The distance to the site's neighbours and substitution energy below were calculated for 17 point defects in crystals that contain indium with PET-OMAD-S, using UPET.

| crystal | crystal structure | defect | mean distance to neighbours (Å) | substitution energy (eV) |
|---|---|---|---|---|
| Al3GaInAs5 | R3m | Ge-doped, cell of 40 atoms | 2.4950 | 1.118 |
| Al2In2Sb3As | R3m | Pb-doped, cell of 32 atoms | 2.8718 | 0.764 |
| LiInO | Cmmm | Mg-doped, −0.8% biaxial strain in the (110) plane, cell of 24 atoms | 1.9239 | -1.153 |
| AlInSbAs | P3m1 | Zn-doped, cell of 36 atoms | 2.5028 | 0.132 |
| Ga2InN3 | I-4m2 | Si-doped, +2% biaxial strain in the (001) plane, cell of 30 atoms | 1.8002 | -1.382 |
| InAgO2 | R-3m | Ge-doped, cell of 28 atoms | 1.9424 | -0.077 |
| InCuSe2 | I-42d | Hg-doped, cell of 32 atoms | 2.6552 | 0.491 |
| Ca4In2N | I4_1/amd | Se-doped, cell of 28 atoms | 2.7456 | -0.144 |
| Nb3In | Pm-3n | Ta-doped, cell of 32 atoms | 3.0529 | 0.102 |
| CuInS2 | I-42d | Bi-doped, cell of 32 atoms | 2.7844 | 2.124 |
| InAlN2 | Cm | C-doped, cell of 32 atoms | 2.0497 | 3.531 |
| In2Pt | antifluorite | Zn-doped, cell of 24 atoms | 2.7142 | 0.460 |
| InP | zinc blende | S-doped, cell of 32 atoms | 2.6343 | -0.624 |
| GaInPt | half-Heusler | Zn-doped, cell of 24 atoms | 2.5696 | 0.199 |
| AlInAsP | Pmm2 | Si-doped, cell of 32 atoms | 2.4836 | 1.653 |
| In3AsP2 | P-3m1 | C-doped, cell of 24 atoms | 2.4554 | 3.388 |
| Al2GaInSbAs3 | Pm | Si-doped, cell of 32 atoms | 2.4554 | 0.527 |

The largest distance to the site's neighbours belongs to Ta-doped Nb3In (3.0529 Å), the smallest to Si-doped Ga2InN3 (1.8002 Å). Substitution energy and distance to the site's neighbours are not clearly related in these data. The 3 entries that contain nitrogen average 2.1985 Å in distance to the site's neighbours, against 2.5386 Å for all other entries. Each defect is neutral, and its energy refers to exchange of atoms with the pure elements.